Calculated birefringence and minimum optical phonon frequency for crystals that contain indium

I ran PBEsol calculations in the unnamed code for 6 crystals that contain indium, and the table gives their birefringence and minimum optical phonon frequency. The mean atomic mass in the table is not a result of the calculations. It follows from the formula of each crystal.

```
crystal	structure	birefringence, extraordinary less ordinary index	min. optical phonon at Γ (cm⁻¹)	mean atomic mass (u)
Sc2AlInO6	R3	-0.058	164	33
Al3In2AsP4	R3m	0.034	42	51
Sr2NbInO6	Fm-3m	0.000	-176	48
In2O3	Ia-3	0.000	95	56
ScIn3O6	R3	-0.070	131	49
AlInO3	P6_3/mmc	-0.058	92	38
```

Where the minimum optical phonon frequency is higher, the birefringence is mostly lower. Against this trend, Sc2AlInO6 has a birefringence of -0.058, which is higher than the -0.070 of ScIn3O6, although its minimum optical phonon frequency of 164 cm⁻¹ is higher than the 131 cm⁻¹ of ScIn3O6. The minimum optical phonon frequency is highest for Sc2AlInO6 (164 cm⁻¹) and lowest for Sr2NbInO6 (-176 cm⁻¹). In the phonon table, I list imaginary frequencies as negative numbers. A negative entry therefore means that the structure is not stable in this form.